# Table of calculated density and lattice parameter a for crystals with the bcc structure

All values of density and lattice parameter a in the table refer to 13 crystals with the bcc structure and were computed with the unnamed plane-wave code at the PBEsol level.

| crystal | density (g/cm³) | a (Å) |
|---|---|---|
| Ag | 10.67 | 3.226 |
| Li | 0.57 | 3.434 |
| La | 6.68 | 4.103 |
| Cd | 8.78 | 3.491 |
| Rb | 1.64 | 5.571 |
| In | 7.40 | 3.721 |
| Pd | 12.05 | 3.083 |
| Ti | 4.81 | 3.209 |
| Mo | 10.40 | 3.130 |
| W | 19.45 | 3.154 |
| Na | 1.05 | 4.171 |
| Nb | 8.81 | 3.272 |
| K | 0.92 | 5.212 |

Of all entries, Rb shows the largest lattice parameter a, 5.571 Å, and Pd the smallest, 3.083 Å. The density tends to decrease as the lattice parameter a increases, so that crystals whose lattice parameter a is larger mostly show a lower density. Not all pairs follow the trend. For La, the lattice parameter a is larger than for Li (4.103 Å against 3.434 Å), while the density of La (6.68 g/cm³) is higher than that of Li (0.57 g/cm³). While the lattice parameter a hardly differs between Li (3.434 Å) and Cd (3.491 Å), the density does, being 0.57 g/cm³ for the former and 8.78 g/cm³ for the latter.